For 13 crystals of space group I4_1/a I computed the band gaps with LAK. The calculations were carried out in VASP, and the table summarizes the results. For the geometries, I used structures relaxed beforehand with a different method, r2SCAN. Unlike the other columns, the mean atomic mass is not a result of the calculations but is fixed by the formula.

| crystal | band gap (eV) | mean atomic mass (u) |
|---|---|---|
| AuSn4 | 0.0 | 134.36 |
| KTcSe4 | 0.2 | 75.33 |
| HfSnO4 | 4.1 | 60.20 |
| KTcS4 | 0.8 | 44.06 |
| NbO2 | 0.7 | 41.63 |
| Mn2CdO4 | 1.0 | 40.90 |
| HfV2H4 | 0.0 | 40.63 |
| YAsO4 | 5.1 | 37.97 |
| ZnCu2O4 | 0.9 | 36.64 |
| TiNbO4 | 0.0 | 34.13 |
| KTcO4 | 3.7 | 33.35 |
| CaMoO4 | 3.8 | 33.34 |
| TiV2H4 | 0.0 | 21.97 |

The mean atomic mass and the band gap show no consistent relation across these crystals. The series KTcO4 3.7 eV, KTcS4 0.8 eV, KTcSe4 0.2 eV differs only in one element, taken down a group, and the band gap falls monotonically along it. Of the crystals in the table, 8 contain oxygen. Their band gap averages 2.4 eV, against 0.2 eV for all others.